Calculations with SevenNet-l3i5+D3(BJ) in SevenNet 0.13.0 gave the density and lattice parameter a shown here. The table contains 7 crystals of space group P-6m2 that contain selenium.

| crystal | density (g/cm³) | a (Å) |
|---|---|---|
| GaInSe2 | 5.22 | 3.91 |
| WSeS | 8.83 | 3.22 |
| GaSe | 5.03 | 3.77 |
| Ga2TeSe | 5.17 | 3.93 |
| WMoSe4 | 8.24 | 3.28 |
| MoTeSe | 7.60 | 3.39 |
| InSe | 5.40 | 4.04 |

The lattice parameter a mostly falls as the density rises. Crystals with a higher density usually show a smaller lattice parameter a. InSe and GaSe go against this tendency. InSe has the higher density of the two (5.40 g/cm³ against 5.03 g/cm³). Yet its lattice parameter a is larger (4.04 Å against 3.77 Å).